Results for crystals of space group P4/mmm that contain ruthenium: volume per atom and density of states near the Fermi level

Here we turn to 14 crystals of space group P4/mmm that contain ruthenium. Their volume per atom and density of states near the Fermi level, as listed in the table, come from calculations with PBEsol performed in VASP. Strictly speaking, the mean atomic mass is not an outcome of the calculations but a consequence of the composition given by the formula.

| crystal | volume per atom (Å³) | mean atomic mass (u) | DOS within 0.2 eV of the Fermi level (states/eV per atom) |
|---|---|---|---|
| Ta3Ru2 | 15.9 | 149.0 | 0.96 |
| TiRu5W4 | 14.5 | 128.9 | 0.83 |
| Nb2PtRu | 15.7 | 120.5 | 0.76 |
| TiIrRu2 | 14.1 | 110.6 | 1.11 |
| Ga2RhRu | 13.4 | 85.9 | 0.35 |
| TiCuRu2 | 13.3 | 78.4 | 1.14 |
| TiNbAl2Ru4 | 14.0 | 74.9 | 0.62 |
| Cu3Ru | 12.0 | 72.9 | 0.80 |
| Co4NiRuGe4 | 11.8 | 68.6 | 0.92 |
| TiRuPb2O6 | 12.0 | 65.9 | 0.37 |
| Fe6RuGe | 11.5 | 63.6 | 1.02 |
| Al2FeRu | 12.4 | 52.7 | 0.95 |
| Al3Co2Ru | 12.0 | 50.0 | 0.43 |
| LiLaRu2O6 | 11.7 | 44.4 | 0.68 |

The largest volume per atom in the table, 15.9 Å³, belongs to Ta3Ru2, whereas Fe6RuGe has the smallest, 11.5 Å³. Where the volume per atom is larger, the mean atomic mass is usually higher too. Counter to this trend, the volume per atom of Al2FeRu (12.4 Å³) is larger than that of Co4NiRuGe4 (11.8 Å³), and yet the mean atomic mass of Al2FeRu (52.7 u) is lower than that of Co4NiRuGe4 (68.6 u). A further exception is provided by Al3Co2Ru and Fe6RuGe. Although Al3Co2Ru has the larger volume per atom (12.0 Å³ against 11.5 Å³), its mean atomic mass is lower than that of Fe6RuGe (50.0 u against 63.6 u).

These results do not settle whether every crystal in the list can be made, and some of them have been described only on paper.